Crystals that contain chlorine: band gaps

We calculated the band gaps of 12 crystals that contain chlorine with HSE06, using Quantum ESPRESSO, and collect the values below. The crystal structures had been relaxed with PBEsol before these calculations. Mean atomic masses are taken from the formulas and do not depend on the calculations.

| crystal | structure | mean atomic mass (u) | band gap (eV) |
|---|---|---|---|
| BaSrCl4 | P4/mmm | 61.1 | 6.45 |
| NaClO3 | P2_1/m | 21.3 | 6.83 |
| CsRbCl2 | P4/mmm | 72.3 | 6.00 |
| Cs2LiAgCl4 | P4mm | 65.3 | 4.03 |
| CsCl | P6_3/mmc | 84.2 | 5.65 |
| Cs2PdBr3Cl | Amm2 | 92.5 | 2.85 |
| K2BrCl | P4/mmm | 48.4 | 5.90 |
| CsCl | rock salt | 84.2 | 6.19 |
| CsK3Cl4 | Pm-3m | 49.0 | 5.90 |
| KNaCl2 | P4/mmm | 33.2 | 6.10 |
| LiCl | rock salt | 21.2 | 7.85 |
| Cs2HfCl6 | Fm-3m | 73.0 | 5.21 |

The mean atomic mass and the band gap tend to move in opposite directions. Where the mean atomic mass is higher, the band gap is mostly smaller. CsCl (rock salt) and Cs2LiAgCl4 go against this tendency. CsCl (rock salt) has the higher mean atomic mass (84.2 u against 65.3 u), yet its band gap, 6.19 eV, is larger than that of Cs2LiAgCl4, 4.03 eV. The 7 crystals that contain caesium have a mean band gap of 5.12 eV, the others one of 6.63 eV.